## Table of outward shift of the neighbours, defect formation energy and maximum shift of a host atom for point defects in crystals that contain nitrogen

The table contains 12 point defects in crystals that contain nitrogen. For each crystal it shows the outward shift of the neighbours, defect formation energy and maximum shift of a host atom, calculated with PBE in Quantum ESPRESSO.

| crystal | crystal structure | defect | mean outward shift of neighbours (Å) | defect formation energy (eV) | max. shift of a host atom (Å) |
|---|---|---|---|---|---|
| B2PN | P3m1 | P-on-B antisite (3-fold site), cell of 36 atoms | 0.36 | 2.65 | 0.4 |
| YSc2N3 | P-3m1 | Sc vacancy (site 2 of 3), cell of 35 atoms | 0.17 | 9.39 | 0.2 |
| ZrSi4GeN8 | I-4 | Ge-on-Si antisite, cell of 28 atoms | 0.10 | 2.38 | 0.1 |
| Sc2AlN3 | P2/m | Sc vacancy (site 3 of 3), cell of 23 atoms | 0.07 | 9.41 | 0.1 |
| ScN | I4/mmm | N vacancy, −3% biaxial strain in the (001) plane, cell of 31 atoms | 0.06 | 3.34 | 0.1 |
| Ti6AlTlN2 | Fm-3m | Al vacancy, cell of 39 atoms | 0.06 | 2.59 | 0.1 |
| YSc2InN4 | I-4m2 | N vacancy (next to 1 In, 3 Sc and 2 Y), cell of 31 atoms | 0.04 | 2.76 | 0.2 |
| InAlN2 | P3m1 | N vacancy (site 5 of 6), cell of 35 atoms | 0.03 | 1.53 | 0.6 |
| ZrHfN2 | P-6m2 | Zr-on-Hf antisite, cell of 36 atoms | 0.02 | −0.03 | 0.0 |
| Ta2NbN3 | P-6 | Ta-on-Nb antisite, cell of 36 atoms | −0.01 | −0.01 | 0.0 |
| WMoN2 | P3m1 | N vacancy (site 2 of 4), cell of 31 atoms | −0.02 | 1.10 | 0.1 |
| Ga2PN | P3m1 | P vacancy (site 2 of 3), cell of 35 atoms | −0.09 | 1.53 | 0.4 |

- Crystals with a higher defect formation energy mostly have a larger outward shift of the neighbours as well. This is a tendency, not a strict rule.
- The Sc vacancy in Sc2AlN3 and the P-on-B antisite in B2PN do not follow this tendency. The Sc vacancy in Sc2AlN3 has the higher defect formation energy (9.41 eV against 2.65 eV), but its outward shift of the neighbours is smaller (0.07 Å against 0.36 Å).
- The P-on-B antisite in B2PN has the largest outward shift of the neighbours, 0.36 Å. The P vacancy in Ga2PN has the smallest, −0.09 Å.